The table below lists the volume per atom and elastic constant C33 of 16 crystals that contain tantalum, as calculated with PET-OMAD-S in UPET.

| crystal | volume per atom (Å³) | C33 (GPa) |
|---|---|---|
| HfTi2Ta2Si5 (R3m) | 16.7 | 148 |
| TiTaVAl5 (P4/mmm) | 15.3 | 193 |
| TaGeSnC (P3m1) | 18.0 | 250 |
| TaAl2 (P6/mmm) | 15.9 | 280 |
| TaNbSiC (R3m) | 13.8 | 293 |
| TaCu (R-3m) | 15.0 | 298 |
| TaNb2WC2 (P3m1) | 13.3 | 392 |
| TaNb4C5 (R-3m) | 11.0 | 412 |
| TaVMoC2 (R3m) | 11.2 | 418 |
| TaVWC2 (R3m) | 11.3 | 440 |
| TaVC2 (P-6m2) | 9.8 | 547 |
| TaW2Mo3N6 (P3m1) | 11.8 | 561 |
| HfTaNbC3 (I4mm) | 11.3 | 599 |
| TaNbC2 (P4/mmm) | 11.0 | 603 |
| TaNb3N4 (P-6m2) | 10.7 | 696 |
| TaVN2 (P-6m2) | 9.6 | 750 |

The smallest volume per atom was calculated for TaVN2, 9.6 Å³, whereas TaGeSnC reaches the largest volume per atom in the set, 18.0 Å³. In general, the volume per atom is smaller where the elastic constant C33 is higher. This does not hold for TaW2Mo3N6 compared with TaNb4C5. With a higher elastic constant C33, 561 GPa versus 412 GPa, TaW2Mo3N6 nonetheless has a larger volume per atom, 11.8 Å³ versus 11.0 Å³. TaNbC2 and TaVC2 likewise depart from the tendency. The elastic constant C33 of TaNbC2 is higher (603 GPa versus 547 GPa), but its volume per atom of 11.0 Å³ is larger than the 9.8 Å³ obtained for TaVC2. Separating the 3 crystals that contain nitrogen from the others gives mean volumes per atom of 10.7 Å³ and 13.4 Å³, respectively.